Mean nearest-neighbour distance and minimum direct gap of crystals that contain antimony: calculated values

For 14 crystals that contain antimony I computed the mean nearest-neighbour distance and minimum direct gap with r2SCAN in VASP. The table gives the results.

| crystal | structure | mean nearest-neighbour distance (Å) | minimum direct gap (eV) |
|---|---|---|---|
| K4CdSb2 | R-3m | 3.189 | 1.2 |
| RbK2SbCl6 | Fm-3m | 2.954 | 3.6 |
| Mg2SbBr | R-3m | 2.909 | 0.8 |
| K3Sb2Cl9 | P321 | 2.726 | 2.9 |
| Lu3YNi4Sb4 | P-43m | 2.703 | 0.3 |
| LiBeSb | P6_3mc | 2.563 | 1.5 |
| AlSbAsP | P3m1 | 2.493 | 0.8 |
| AlGa2SbAs2 | Cm | 2.487 | 1.0 |
| AlGaSbP | P3m1 | 2.445 | 0.7 |
| AlGa3SbP3 | Amm2 | 2.401 | 0.4 |
| Ba2LaSbO6 | R-3 | 2.192 | 4.8 |
| Na2BiSbO6 | R3 | 2.078 | 2.3 |
| LuSbO3 | R-3 | 2.056 | 3.7 |
| MgSiSb2O8 | Amm2 | 1.832 | 1.8 |

The mean nearest-neighbour distance ranges from 1.832 Å for MgSiSb2O8 to 3.189 Å for K4CdSb2. In this table I see no clear relation between the mean nearest-neighbour distance and the minimum direct gap. For RbK2SbCl6 the mean nearest-neighbour distance is 2.954 Å and the minimum direct gap 3.6 eV. For Mg2SbBr the mean nearest-neighbour distance is similar at 2.909 Å, but the minimum direct gap is clearly different at 0.8 eV.